This section reports calculated mean nearest-neighbour distance and density for 8 crystals that contain bromine. All values come from PBEsol calculations carried out in the unnamed plane-wave code.

| crystal | mean nearest-neighbour distance (Å) | density (g/cm³) |
|---|---|---|
| Au4BrCl3 (Imm2) | 2.31 | 7.9 |
| In2BiBr (Imm2) | 2.95 | 7.2 |
| LiTlIBr (R3m) | 2.97 | 5.8 |
| Cu6I3BrF2 (P31m) | 2.27 | 5.8 |
| RbAuBr3 (C2/m) | 2.66 | 5.4 |
| Cs4ZrHfI8Br4 (C2/m) | 3.01 | 4.9 |
| Cs2Pb2Br3Cl3 (P-4m2) | 3.09 | 4.5 |
| CsSnBr3 (cubic perovskite) | 3.11 | 4.3 |

On balance, a higher density goes with a smaller mean nearest-neighbour distance in this set. In2BiBr and Cu6I3BrF2 illustrate an exception: the density of In2BiBr (7.2 g/cm³) is higher than that of Cu6I3BrF2 (5.8 g/cm³), but the mean nearest-neighbour distance of In2BiBr (2.95 Å) is larger than that of Cu6I3BrF2 (2.27 Å). Splitting the table, the 3 entries that contain caesium average 4.6 g/cm³ in density, compared with 6.4 g/cm³ for the others.